# Computed effective electron mass and volume per atom for a set of crystals of space group Pm

Listed below are 13 crystals of space group Pm with their effective electron mass and volume per atom, calculated in VASP 6.6.1 at the r2SCAN level. Some of these crystals exist only on paper. Calculations like these do not show which of them can be made.

| crystal | electron mass (mₑ) | volume per atom (Å³) |
|---|---|---|
| AlIn3P4 | 0.136 | 24.3 |
| Mg3Zn5S8 | 0.218 | 20.7 |
| Si3Sn3N8 | 0.309 | 13.3 |
| Si10GeSn | 0.263 | 21.3 |
| Zn6TeSe3S2 | 0.147 | 22.5 |
| MgCdO2 | 0.251 | 14.0 |
| GePbTe2 | 0.182 | 32.8 |
| LaYH2O4 | 0.587 | 12.2 |
| YInO3 | 0.353 | 13.0 |
| Ba2SrTi3O9 | 0.736 | 12.6 |
| Sc3Al3B2N8 | 0.433 | 10.8 |
| ZnCd2HgSe4 | 0.070 | 27.4 |
| LaLuY2O6 | 1.191 | 14.1 |

GePbTe2 shows the largest volume per atom in the table, 32.8 Å³. The smallest volume per atom, 10.8 Å³, belongs to Sc3Al3B2N8. Across the table, the effective electron mass mostly decreases as the volume per atom increases. The tendency does not hold for LaLuY2O6 compared with YInO3. Although the volume per atom of LaLuY2O6 is larger, at 14.1 Å³ against 13.0 Å³, its effective electron mass of 1.191 mₑ is larger than the 0.353 mₑ of YInO3. Splitting the table gives 5 crystals that contain oxygen, with a mean volume per atom of 13.2 Å³. The other crystals average 21.6 Å³. A similar volume per atom does not imply a similar effective electron mass: MgCdO2 has 14.0 Å³ and 0.251 mₑ, LaLuY2O6 has 14.1 Å³ and 1.191 mₑ.